Below you'll find volumes per atom for 14 crystals that contain carbon. These are calculated values. I used the unnamed code with r2SCAN. The mean atomic mass follows from the formula alone. The calculations don't give it.

```
crystal	structure	volume per atom (Å³)	mean atomic mass (u)
Mn5C2	C2/c	8.78	42.7
Ti7C3N4	R3m	9.76	30.5
Na2MgC2O6	R-3	10.36	17.3
HfTi2CN2	P3m1	10.47	52.4
TaMoCN	Pmm2	10.59	75.7
TiNb3C2N2	P-6m2	10.66	47.3
TaVWC2	R3m	11.44	88.0
GaInC3N6	R3c	12.68	27.7
TiTaNb2C4	P3m1	12.77	57.8
Ti5Al2C3	R-3m	13.15	32.9
Ta5NbC2N	P1	13.64	115.1
ZrSi3Ge2C2	P3m1	15.16	43.1
HfTiAsC	P4/mmm	15.36	78.3
CuCSN	P6_3mc	16.96	30.4
```

In this set, mean atomic mass and volume per atom look unrelated. Mn5C2 has the smallest volume per atom here, 8.78 Å³. At the other end is CuCSN, with 16.96 Å³.

One caveat: some of these crystals exist only on paper. Whether all of them can be made is not shown by these calculations.